Using PBE in the unnamed code, we obtained the mean nearest-neighbour distance, surface energy and ionisation energy of 8 films that contain carbon. The table shows them.

| crystal | crystal structure | film | mean nearest-neighbour distance (Å) | surface energy (J/m²) | ionisation energy (eV) |
|---|---|---|---|---|---|
| GePb4C3(11-20) | P3m1 | 9.8 Å | 2.32 | 0.5 | 4.18 |
| SiGe6C(11-20) | P3m1 | 9.6 Å | 2.26 | 0.6 | 4.41 |
| Ge2Sn2C(010) | Cm | 5.9 Å | 2.26 | 0.3 | 4.32 |
| GeSn4C3(11-20) | P3m1 | 7.5 Å | 2.21 | 0.8 | 4.57 |
| Si3Ge2SnC2(11-20) | P3m1 | 9.1 Å | 2.03 | 0.7 | 4.41 |
| Al2CS(11-20) | R3m | 8.7 Å | 2.01 | 1.2 | 4.59 |
| Si3GeSn2C4(11-20) | P3m1 | 3.4 Å | 1.93 | 0.8 | 4.70 |
| KCaCO3F(11-20) | P-6m2 | 12.9 Å | 1.78 | 0.4 | 5.70 |

The mean nearest-neighbour distance ranges from 1.78 Å for KCaCO3F(11-20) to 2.32 Å for GePb4C3(11-20). A trend links the two properties. When the mean nearest-neighbour distance is larger, the ionisation energy is usually lower. GeSn4C3(11-20) and Si3Ge2SnC2(11-20) go against this trend. The mean nearest-neighbour distance of GeSn4C3(11-20) is larger (2.21 Å against 2.03 Å). Yet its ionisation energy is higher: 4.57 eV against 4.41 eV.